In the table that follows, 8 crystals that contain tin are listed together with their volume per atom, maximum zone-centre phonon frequency without LO shift, density and minimum optical phonon frequency. These values were not measured but calculated, with SevenNet-l3i5 in SevenNet 0.13.0.

| crystal | volume per atom (Å³) | max. phonon at Γ, no LO shift (cm⁻¹) | density (g/cm³) | min. optical phonon at Γ (cm⁻¹) |
|---|---|---|---|---|
| Mg2Sn3O5 (C2/m) | 14.56 | 592.16 | 5.53 | −159.91 |
| BaLaSn2O6 (R32) | 15.00 | 441.20 | 6.75 | −118.50 |
| SiGeSn2O8 (P3) | 20.71 | 1043.69 | 3.11 | −78.88 |
| Si3SnO8 (P3) | 17.96 | 1177.23 | 2.55 | −55.58 |
| ThCo2Sn2 (P4/nmm) | 19.81 | 255.94 | 9.85 | −44.76 |
| Si6GeSn (P-42m) | 22.47 | 438.35 | 3.32 | 97.07 |
| Ni2AuSn (Heusler) | 14.86 | 176.64 | 12.10 | 102.01 |
| Ni2ReSn (Heusler) | 14.13 | 178.43 | 12.41 | 114.76 |

- Where the maximum zone-centre phonon frequency without LO shift was higher, the density was mostly lower.
- One exception was Mg2Sn3O5: its maximum zone-centre phonon frequency without LO shift was higher than that of Si6GeSn (592.16 cm⁻¹ against 438.35 cm⁻¹), yet its density, 5.53 g/cm³, was higher than the 3.32 g/cm³ of Si6GeSn.
- The highest maximum zone-centre phonon frequency without LO shift in the table was that of Si3SnO8, 1177.23 cm⁻¹, and the lowest was that of Ni2AuSn, 176.64 cm⁻¹.
- The 3 crystals that contain silicon had a mean maximum zone-centre phonon frequency without LO shift of 886.42 cm⁻¹, the others one of 328.87 cm⁻¹.

In the table of phonon frequencies, a negative entry stood for an imaginary frequency, and such a frequency showed that the structure was not stable in this form.